**Calculated bulk modulus, transverse speed of sound, shear modulus and density of crystals that contain gold**

This table covers 7 crystals that contain gold. For each of them it gives the bulk modulus, transverse speed of sound, shear modulus and density. The values come from PBEsol calculations run in VASP.

| crystal | structure | bulk modulus (GPa) | transverse speed of sound (km/s) | shear modulus (GPa) | density (g/cm³) |
|---|---|---|---|---|---|
| ZnAu3 | Cu3Au type | 159.2 | 1.147 | 22.1 | 16.760 |
| AuSb2 | Pa-3 | 87.3 | 1.707 | 28.7 | 9.855 |
| BaAu2Se2 | I4/mmm | 67.6 | 1.294 | 16.4 | 9.796 |
| Au2HgSiTe4 | I-42m | 55.0 | 1.423 | 15.7 | 7.774 |
| ScAuTeS | Pmm2 | 44.4 | 1.940 | 28.3 | 7.521 |
| RbK2Au3Sb2 | R3m | 21.4 | 1.136 | 8.8 | 6.782 |
| AlAuTe2 | I-42d | 57.0 | 1.717 | 19.9 | 6.746 |

Crystals with a higher density mostly have a higher bulk modulus as well. ScAuTeS does not fit this pattern when set beside AlAuTe2. Its density is higher, 7.521 g/cm³ against 6.746 g/cm³. Its bulk modulus is lower, 44.4 GPa against 57.0 GPa. The 3 crystals that contain tellurium have a mean density of 7.347 g/cm³. The others have a mean of 10.798 g/cm³.